For 6 crystals of space group C2, the table lists lattice parameter c, mean nearest-neighbour distance and band gap. These are calculated values, obtained with vdW-DF2 in SIESTA. The mean atomic mass isn't a calculated result, of course: it follows directly from the formula.

| crystal | mean atomic mass (u) | c (Å) | mean nearest-neighbour distance (Å) | band gap (eV) |
|---|---|---|---|---|
| LaB3O6 | 27 | 6.5925 | 1.5067 | 4.267 |
| Si2GeO6 | 25 | 5.5643 | 1.6730 | 3.952 |
| ScB3O6 | 17 | 6.5760 | 1.4630 | 3.938 |
| Ti2GeO6 | 29 | 5.9757 | 1.8190 | 3.341 |
| Si2GeSnO8 | 31 | 7.2296 | 1.7097 | 2.591 |
| Mg3Zn5O8 | 33 | 6.6803 | 1.9977 | 1.775 |

Of all the crystals here, Si2GeSnO8 has the largest lattice parameter c (7.2296 Å) and Si2GeO6 the smallest (5.5643 Å). The table suggests that the mean atomic mass tends to be higher in crystals whose lattice parameter c is larger, at least as a rule. Take LaB3O6 and Ti2GeO6, which do not fit: the lattice parameter c of LaB3O6 is larger (6.5925 Å, against 5.9757 Å for Ti2GeO6), whilst its mean atomic mass is lower (27 u, against 29 u). With a lattice parameter c of 6.5925 Å, LaB3O6 is very close to ScB3O6 at 6.5760 Å. Their mean atomic mass is another matter, at 27 u and 17 u respectively.